### Calculated lattice parameter a and lattice parameter b for crystals of space group P1 that contain phosphorus

All 8 crystals of space group P1 that contain phosphorus in the table were calculated in VASP 6.6.1 with HSE06, and the lattice parameter a and lattice parameter b given are the resulting values.

```
crystal        a (Å)  b (Å)
Al3Ga5P4N4      6.03   7.00
Zn4PC4N7        5.38   6.83
Mg2AsP7         5.13   5.19
Be2SiGeAs3P     5.30   5.30
Be2SiGeAsP3     5.19   5.19
Cd4Si3GeAs4P4   6.78   6.79
Cd4SiGe3As4P4   6.87   6.87
Al5Ga3P4N4      6.03   6.96
```

The lattice parameter b of Zn4PC4N7 and of Cd4SiGe3As4P4 is nearly identical, at 6.83 Å and 6.87 Å, yet the lattice parameter a is 5.38 Å for Zn4PC4N7 and 6.87 Å for Cd4SiGe3As4P4. A larger lattice parameter b tends to go with a larger lattice parameter a, although not in every case. Comparing Al3Ga5P4N4 and Cd4SiGe3As4P4 shows an exception. The lattice parameter b is larger for Al3Ga5P4N4 (7.00 Å) than for Cd4SiGe3As4P4 (6.87 Å). The lattice parameter a, however, is smaller for Al3Ga5P4N4 (6.03 Å) than for Cd4SiGe3As4P4 (6.87 Å).